Results for films that contain chromium: net spin moment per atom, density of states near the Fermi level and work function

Below are net spin moment per atom, density of states near the Fermi level and work function of 7 films that contain chromium. All values come from PBEsol calculations run in VASP 6.6.1.

| crystal | crystal structure | film | net moment per atom (μB) | DOS within 0.2 eV of the Fermi level (states/eV per atom) | work function (eV) |
|---|---|---|---|---|---|
| CrB2(10-11) | P6/mmm | 9.6 Å | 0.00 | 0.484 | 5.19 |
| CrO2(100) | – | 9 Å, O at the surface | 0.67 | 0.372 | 6.01 |
| Cr2SO3(100) | – | 9 Å, S at the surface | 0.67 | 0.367 | 5.73 |
| CrCoSi2(001) | P2_1 | 4.5 Å | 0.73 | 0.740 | 4.14 |
| CrAgTeSe(11-20) | R3m | 8.6 Å | 0.75 | 0.443 | 5.08 |
| CrSb(10-10) | NiAs type | 10.3 Å | 1.42 | 0.528 | 4.86 |
| Cr3Te4(110) | C2/m | 11.2 Å | 1.43 | 0.372 | 4.72 |

Where the work function is larger, the net spin moment per atom is smaller in most cases. The comparison between CrSb(10-10) and CrCoSi2(001) breaks the pattern. The work function is 4.86 eV for CrSb(10-10) and 4.14 eV for CrCoSi2(001), but the net spin moment per atom of CrSb(10-10), 1.42 μB, is larger than the 0.73 μB found for CrCoSi2(001).